### Calculated values of minimum direct gap and effective electron mass for crystals of three elements

We calculated the minimum direct gap and effective electron mass of 10 crystals of three elements with PBE in Elk 10.4.9. The table reports the results. Before these calculations, the structures were relaxed with PBEsol. The formula alone fixes the mean atomic mass listed in the table.

\begin{tabular}{lrrr}
\hline
crystal & minimum direct gap (eV) & electron mass (mₑ) & mean atomic mass (u) \\
\hline
HfPtSi (half-Heusler) & 2.168 & 1.07 & 133.89 \\
Sr3SbCl3 (Pm-3m) & 1.592 & 0.42 & 70.14 \\
Mg2AsI (P3m1) & 0.866 & 0.17 & 62.61 \\
CdZnS2 (P-4m2) & 1.502 & 0.15 & 60.48 \\
BaCdF4 (R-3m) & 4.473 & 0.54 & 54.29 \\
LiAgS (half-Heusler) & 0.560 & 0.12 & 48.96 \\
ScInN2 (R-3m) & 2.578 & 0.72 & 46.95 \\
BaTiO3 (cubic perovskite) & 1.925 & 0.59 & 46.64 \\
Mg2AsCl (P3m1) & 1.298 & 0.20 & 39.75 \\
YAlN2 (P-4m2) & 2.256 & 0.29 & 35.98 \\
\hline
\end{tabular}

Where the effective electron mass is larger, the minimum direct gap is usually larger too. One exception is HfPtSi. Its effective electron mass of 1.07 mₑ exceeds the 0.54 mₑ of BaCdF4, but its minimum direct gap (2.168 eV) is smaller than that of BaCdF4 (4.473 eV). A further exception appears when BaTiO3 is compared with YAlN2. Here BaTiO3 shows the larger effective electron mass (0.59 mₑ against 0.29 mₑ). Yet its minimum direct gap of 1.925 eV is smaller than the 2.256 eV found for YAlN2.